Here we look at 9 films with (0001) faces. Their ionisation energy, mean nearest-neighbour distance, electron affinity and minimum direct gap were calculated with PBEsol in GPAW 26.7.0 and are given in the table.

```json
[
  {"crystal": "CO2(0001)", "crystal structure": "–", "film": "8 Å, O at the surface", "ionisation energy (eV)": 9.2, "mean nearest-neighbour distance (Å)": 1.332, "electron affinity (eV)": 3.8, "minimum direct gap (eV)": 5.58},
  {"crystal": "Sn3N4(0001)", "crystal structure": "P6_3/m", "film": "6.9 Å", "ionisation energy (eV)": 5.3, "mean nearest-neighbour distance (Å)": 2.057, "electron affinity (eV)": 5.1, "minimum direct gap (eV)": 0.22},
  {"crystal": "ScInO3(0001)", "crystal structure": "R-3", "film": "19.1 Å", "ionisation energy (eV)": 6.3, "mean nearest-neighbour distance (Å)": 2.063, "electron affinity (eV)": 3.3, "minimum direct gap (eV)": 2.98},
  {"crystal": "Si4Cl(0001)", "crystal structure": "–", "film": "13 Å, H-capped, Cl at the surface", "ionisation energy (eV)": 5.5, "mean nearest-neighbour distance (Å)": 2.236, "electron affinity (eV)": 5.0, "minimum direct gap (eV)": 1.12},
  {"crystal": "Si4Br(0001)", "crystal structure": "–", "film": "13 Å, H-capped, Br at the surface", "ionisation energy (eV)": 5.1, "mean nearest-neighbour distance (Å)": 2.301, "electron affinity (eV)": 4.6, "minimum direct gap (eV)": 1.10},
  {"crystal": "Ga2Se3(0001)", "crystal structure": "P6_122", "film": "16.0 Å", "ionisation energy (eV)": 5.8, "mean nearest-neighbour distance (Å)": 2.400, "electron affinity (eV)": 4.9, "minimum direct gap (eV)": 0.96},
  {"crystal": "Li3Bi(0001)", "crystal structure": "P6_3/mmc", "film": "16.9 Å", "ionisation energy (eV)": 3.0, "mean nearest-neighbour distance (Å)": 2.732, "electron affinity (eV)": 2.4, "minimum direct gap (eV)": 0.94},
  {"crystal": "SrCd2As2(0001)", "crystal structure": "P-3m1", "film": "14.7 Å", "ionisation energy (eV)": 4.2, "mean nearest-neighbour distance (Å)": 2.756, "electron affinity (eV)": 4.0, "minimum direct gap (eV)": 0.22},
  {"crystal": "RbMo3Te3(0001)", "crystal structure": "P6_3/m", "film": "9.1 Å", "ionisation energy (eV)": 4.3, "mean nearest-neighbour distance (Å)": 2.793, "electron affinity (eV)": 4.1, "minimum direct gap (eV)": 0.23}
]
```

On the whole, the ionisation energy goes up with the minimum direct gap: where the minimum direct gap is larger, the ionisation energy tends to be higher too. Not every pair fits. Li3Bi(0001) has a minimum direct gap of 0.94 eV and Sn3N4(0001) one of 0.22 eV, so the minimum direct gap of Li3Bi(0001) is larger, but the ionisation energy of Li3Bi(0001) is lower: 3.0 eV, compared with 5.3 eV for Sn3N4(0001).